Calculated density of states near the Fermi level and change in volume per atom for tantalum-doped crystals

For 11 tantalum-doped crystals, the density of states near the Fermi level and change in volume per atom were computed at the HISS level with the unnamed plane-wave code. The values are given in the table.

| crystal | crystal structure | defect | DOS within 0.4 eV of the Fermi level (states/eV per atom) | change in volume (%) |
|---|---|---|---|---|
| AlRu | CsCl type | Ta-doped, cell of 32 atoms | 0.33 | 1.706 |
| MoSi2 | I4/mmm | Ta-doped, cell of 27 atoms | 0.13 | 0.990 |
| Rh3W | P6_3/mmc | Ta-doped, cell of 24 atoms | 0.48 | 0.475 |
| TiCr2 | cubic Laves | Ta-doped, cell of 24 atoms | 0.34 | 0.456 |
| WB2 | P6_3/mmc | Ta-doped, cell of 48 atoms | 0.21 | 0.360 |
| Ti3Au | Pm-3n | Ta-doped, cell of 32 atoms | 0.57 | 0.316 |
| NbRu3 | Cu3Au type | Ta-doped, cell of 32 atoms | 0.80 | 0.048 |
| Ba2Nb5O9 | P4/mmm | Ta-doped, cell of 32 atoms | 0.11 | −0.045 |
| Zr5Ge3 | P6_3/mcm | Ta-doped, cell of 32 atoms | 0.40 | −0.917 |
| HfB2 | P6/mmm | Ta-doped, cell of 24 atoms | 0.11 | −1.241 |
| Sc2C | CdI2 type | Ta-doped, cell of 27 atoms | 0.54 | −2.005 |

The extremes of the change in volume per atom were 1.706 % for Ta-doped AlRu and −2.005 % for Ta-doped Sc2C. We found no systematic connection between the change in volume per atom and the density of states near the Fermi level here.